We calculated the maximum shift of a host atom, defect formation energy and outward shift of the neighbours of 9 point defects in crystals that contain arsenic with PET-OMat-S in UPET and list the results below.

```
crystal      crystal structure                                                      defect  max. shift of a host atom (Å)  defect formation energy (eV)  mean outward shift of neighbours (Å)
AlGa3AsP3                  R3m                  Ga vacancy (site 3 of 3), cell of 31 atoms                            0.2                           4.1                                  −0.1
Na6AsPS8                   P-4                  Na vacancy (site 3 of 4), cell of 31 atoms                            0.4                           2.6                                   0.1
AlBAs2                     R3m                  As vacancy (next to 1 B), cell of 27 atoms                            0.5                           1.5                                   0.3
Al6Sb5As                    Pm           As-on-Al antisite (site 2 of 6), cell of 24 atoms                            0.2                           1.2                                   0.1
Na2MnCoAs2               P-4m2                                Co vacancy, cell of 23 atoms                            0.1                           0.8                                   0.0
BeGeAsP                     Pm           Be-on-Ge antisite (site 2 of 2), cell of 32 atoms                            0.2                           0.3                                  −0.2
Al2Ga3As3P2                R3m  As-on-P antisite (next to 3 Al and 1 Ga), cell of 30 atoms                            0.1                           0.2                                   0.1
Tl3AsSe2S                   Cm                          S-on-Se antisite, cell of 28 atoms                            0.1                           0.0                                  −0.1
Al2Ga2SbAs3                R3m          Al-on-Ga antisite (next to 4 As), cell of 32 atoms                            0.0                          −0.3                                   0.0
```

At the top of the defect formation energy scale stands the Ga vacancy in AlGa3AsP3 with 4.1 eV, at the bottom the Al-on-Ga antisite in Al2Ga2SbAs3 with −0.3 eV. Ordered by maximum shift of a host atom, the crystals fall roughly into the same order of defect formation energy. Compared with the Ga vacancy in AlGa3AsP3, the As vacancy in AlBAs2 has a larger maximum shift of a host atom (0.5 Å against 0.2 Å) but a lower defect formation energy (1.5 eV against 4.1 eV), contrary to the trend. The defects carry no charge, and their energies assume exchange of atoms with the pure elements.